MACE calculations at the MACE-MPA-0+D3(BJ) level gave the density and formation energy of 6 crystals that contain phosphorus shown in the table.

```
crystal            density (g/cm³)  formation energy (eV/atom)
SnPbAsP (R3m)                5.617                        0.10
In2PN (R3m)                  5.586                        0.03
Ga2PN (Pmn2_1)               4.998                       -0.27
Ba2Ca2BiPS (I4mm)            4.558                       -1.31
P3N5 (Imm2)                  3.690                       -0.43
SiP2O7 (P6_3/m)              2.872                       -2.52
```

Of all crystals in the table, SnPbAsP has the highest formation energy, at 0.10 eV/atom. SiP2O7 has the lowest, at -2.52 eV/atom. A higher formation energy usually goes together with a higher density in this table. The trend is broken by P3N5 and Ba2Ca2BiPS. With -0.43 eV/atom, P3N5 has a higher formation energy than Ba2Ca2BiPS with -1.31 eV/atom, but the density of P3N5 (3.690 g/cm³) is lower than that of Ba2Ca2BiPS (4.558 g/cm³).